# Comparing maximum gap near the Fermi level and outward shift of the neighbours in point defects in crystals that contain nitrogen

The table below collects the maximum gap near the Fermi level and outward shift of the neighbours for 10 point defects in crystals that contain nitrogen, computed with PBEsol in the unnamed code.

```
crystal     crystal structure                                                                 defect  max. gap near the Fermi level (eV)  mean outward shift of neighbours (Å)
Si3Ge3N8                   C2                             Ge vacancy (site 2 of 2), cell of 27 atoms                               2.135                                  0.07
Al3Ga2InN6                 Cm                              N vacancy (site 2 of 6), cell of 35 atoms                               1.887                                 -0.02
YSc2In2N5                C2/m                                    In-on-Sc antisite, cell of 30 atoms                               1.755                                  0.06
AlGaIn2N4                P2_1                    N vacancy (next to 1 Ga and 3 In), cell of 31 atoms                               1.606                                 -0.10
ZnH4SeN2                 P2_1                                    Zn-on-Se antisite, cell of 32 atoms                               1.425                                  0.04
Sc3In2N5                 Immm                                    Sc-on-In antisite, cell of 30 atoms                               1.091                                 -0.05
YSc2Ga2N5                R-3m                                     Y-on-Sc antisite, cell of 30 atoms                               0.907                                  0.08
SiGe4SnN8                 R3m                             Ge vacancy (4-fold site), cell of 27 atoms                               0.833                                  0.12
Y2ScGaN4                  R3m                              Y vacancy (site 2 of 2), cell of 31 atoms                               0.825                                  0.13
ScAlN2                   Pmmm  Al vacancy, +1.6% biaxial strain in the (100) plane, cell of 63 atoms                               0.654                                  0.25
```

If we look down the outward shift of the neighbours column, the Al vacancy in ScAlN2 has the largest outward shift of the neighbours, 0.25 Å, while the N vacancy in AlGaIn2N4 has the smallest outward shift of the neighbours, -0.10 Å. There's a trend here: go to a larger maximum gap near the Fermi level and the outward shift of the neighbours tends to be smaller. One exception is the Ge vacancy in Si3Ge3N8 against the Sc-on-In antisite in Sc3In2N5: the Ge vacancy in Si3Ge3N8 has the larger maximum gap near the Fermi level (2.135 eV against 1.091 eV), yet its outward shift of the neighbours is larger, 0.07 Å against -0.05 Å. Here's one grouping: 4 crystals that contain indium, with a mean outward shift of the neighbours of -0.03 Å, and the others, with a mean of 0.12 Å.